The table lists the band gap and density of 7 crystals of two elements, calculated with r2SCAN+rVV10 in the unnamed code.

```
crystal    structure  band gap (eV)  density (g/cm³)
TiAl       CsCl type            0.0            3.918
Zr3O          P6_322            0.0            6.751
MoTe2          P-6m2            1.0            7.323
CdTe     zinc blende            1.2            5.756
ZnSe     zinc blende            1.9            5.343
TeO3            C2/m            2.8            5.392
TeO2      P2_12_12_1            3.5            5.835
```

The density hardly separates CdTe from TeO2, at 5.756 g/cm³ and 5.835 g/cm³, while the band gap does, at 1.2 eV and 3.5 eV. No evident pattern links the density to the band gap among these crystals. Averaged over the 4 crystals that contain tellurium, the band gap is 2.1 eV, against 0.6 eV for the rest.